This table covers 7 crystals of space group P-4m2 that contain phosphorus. Its columns hold the band gaps, which we obtain from PW91 calculations in FLEUR. PBE supplies the relaxed structures on which these calculations rest. The mean atomic mass does not come from the calculations. It follows from the formula.

| crystal | band gap (eV) | mean atomic mass (u) |
|---|---|---|
| AlBP2 | 0.745 | 24.93 |
| GaBP2 | 0.380 | 35.62 |
| InBP2 | 0.145 | 46.89 |
| Na2InCuP2 | 0.000 | 47.72 |
| Al2SbP | 0.654 | 51.67 |
| Na2InAgP2 | 0.000 | 55.10 |
| In2AsP | 0.000 | 83.88 |

The series AlBP2 0.745 eV, GaBP2 0.380 eV, InBP2 0.145 eV changes one element down a group, and the band gap drops with each step. Crystals with a higher mean atomic mass mostly have a smaller band gap. Compare Al2SbP and InBP2. The mean atomic mass of Al2SbP is higher, 51.67 u against 46.89 u, but its band gap is larger: 0.654 eV against 0.145 eV.